### Calculated lattice parameter c and density for a set of crystals with the wurtzite structure that contain oxygen

This screening covered 7 crystals with the wurtzite structure that contain oxygen. Their lattice parameter c and density were computed with MACE-MPA-0 in MACE 0.3.16 and are collected in the table.

| crystal | c (Å) | density (g/cm³) |
|---|---|---|
| CdO | 5.797 | 6.3 |
| HgO | 6.018 | 9.6 |
| BeO | 4.432 | 2.9 |
| PdO | 6.851 | 8.1 |
| MgO | 5.176 | 2.8 |
| ZnO | 5.319 | 5.4 |
| CuO | 5.156 | 5.7 |

There is a general trend for the density and the lattice parameter c to rise together, although it does not hold for every crystal. HgO goes against the trend when set beside PdO. Its density is higher, 9.6 g/cm³ against 8.1 g/cm³, while its lattice parameter c is smaller, 6.018 Å against 6.851 Å.